For 10 crystals that contain lead, the volume per atom, elastic constant C11 and Young's modulus were calculated in UPET with PET-OMAD-S, and the table collects the results.

| crystal | volume per atom (Å³) | C11 (GPa) | Young's modulus (GPa) |
|---|---|---|---|
| Ge4PbC3 (P3m1) | 16.1 | 162.4 | 141.89 |
| YPbPS (P4/mmm) | 23.6 | 126.8 | 93.92 |
| Si2Ge3Pb (I-4m2) | 24.3 | 104.1 | 69.15 |
| GePb5C4 (R3m) | 20.5 | 112.5 | 65.65 |
| SnPb2SeS2 (I4/mmm) | 25.9 | 84.6 | 61.92 |
| SnPb4Se5 (I4/mmm) | 28.0 | 77.2 | 56.66 |
| Cd2Pb3Te2S3 (R3m) | 26.0 | 79.6 | 53.82 |
| SnPb (rock salt) | 30.2 | 109.1 | 40.89 |
| HgPbTe2 (R-3m) | 30.0 | 60.9 | 32.07 |
| Pb2Bi (P6_3/mmc) | 30.4 | 56.1 | 11.54 |

The lowest elastic constant C11 in the table belonged to Pb2Bi (56.1 GPa), the highest to Ge4PbC3 (162.4 GPa). Crystals with a higher Young's modulus mostly had a higher elastic constant C11 as well. A counterexample was SnPb2SeS2 compared with SnPb. Its Young's modulus of 61.92 GPa exceeded the 40.89 GPa of SnPb, but its elastic constant C11 of 84.6 GPa was lower than the 109.1 GPa of SnPb.